### Computed electron affinity and minimum direct gap across films with (10-10) faces

This table covers 15 films with (10-10) faces. Their electron affinity and minimum direct gap come from PBEsol calculations run in GPAW. All calculations use structures previously relaxed with PBE.

```
crystal         crystal structure                     film  electron affinity (eV)  minimum direct gap (eV)
SiC(10-10)                 P6_3mc          5.4 Å, H-capped                    2.04                     3.04
SiGe(10-10)              wurtzite          3.4 Å, H-capped                    3.12                     1.68
AlN(10-10)               wurtzite                    8.1 Å                    3.17                     2.60
Sc2GaN3(10-10)              P-3m1                    5.5 Å                    3.41                     2.15
InP(10-10)               wurtzite                    3.6 Å                    3.49                     1.91
CdTe(10-10)              wurtzite                    4.0 Å                    3.53                     1.86
ScGaN2(10-10)                R-3m                    3.6 Å                    3.72                     1.15
CuCl(10-10)              wurtzite                   10.0 Å                    3.79                     1.16
Si(10-10)                P6_3/mmc         10.0 Å, H-capped                    3.81                     0.73
ZnS(10-10)               wurtzite                   10.0 Å                    3.90                     2.14
GaN(10-10)                      –  11 Å, Ga at the surface                    4.25                     1.57
ZnSe(10-10)              wurtzite                   14.0 Å                    4.26                     1.50
GaAs(10-10)              wurtzite                   17.5 Å                    4.31                     0.59
Ga3InN4(10-10)                  –  11 Å, In at the surface                    4.47                     0.42
InN(10-10)               wurtzite                    9.3 Å                    4.85                     0.42
```

The electron affinity ranges from 2.04 eV for SiC(10-10) to 4.85 eV for InN(10-10). In most pairs, the crystal with the larger electron affinity has the smaller minimum direct gap. Compare ZnS(10-10) with SiGe(10-10): the electron affinity is 3.90 eV against 3.12 eV, while the minimum direct gap is 2.14 eV against 1.68 eV, so ZnS(10-10) has the larger minimum direct gap despite the larger electron affinity. Of the crystals listed, 3 contain silicon. Their mean electron affinity is 2.99 eV, while that of the others is 3.93 eV.